**Crystals of space group P3m1 that contain sulfur: effective hole mass, band gap, lattice parameter a and density**

Each row of the table belongs to one of 6 crystals of space group P3m1 that contain sulfur and gives effective hole mass, band gap, lattice parameter a and density, calculated with PBE in ABINIT. Compared with measurement, band gaps from PBE are usually too small.

```
crystal    hole mass (mₑ)  band gap (eV)  a (Å)  density (g/cm³)
CdPbS2               0.79          1.253   4.26            5.188
MgZn2TeS2            0.27          0.480   4.10            3.963
ZnHgS2               0.17          0.371   4.02            5.863
MgZn2SeS2            0.37          1.592   3.98            3.700
BeCdSeS              0.37          1.028   3.85            4.513
CuAsS2               0.37          0.457   3.73            4.521
```

At the top of the range, CdPbS2 reaches a lattice parameter a of 4.26 Å. At the bottom stands CuAsS2 with 3.73 Å. Comparing the density with the lattice parameter a row by row gives no clear pattern.